The following work function and density of states near the Fermi level values were obtained from SIESTA calculations with WC. The set comprised 7 films with (100) faces. Before these calculations, all structures were relaxed with PBE.

```
crystal,crystal structure,film,work function (eV),DOS within 0.2 eV of the Fermi level (states/eV per atom)
Nb2AsP(100),Imm2,8.5 Å,4.33,0.7
MnGeSn(100),P4/nmm,4.3 Å,4.16,0.6
Al5Co2(100),C2/m,8.4 Å,4.19,0.4
NbMo2(100),Fmmm,4.8 Å,3.23,1.3
ZrGa3(100),I4/mmm,10.0 Å,3.90,0.4
TiNi4W(100),C2/m,3.9 Å,4.33,1.4
TiMo5(100),P2/m,11.0 Å,3.40,0.9
```

The work function did not follow the density of states near the Fermi level in any evident way.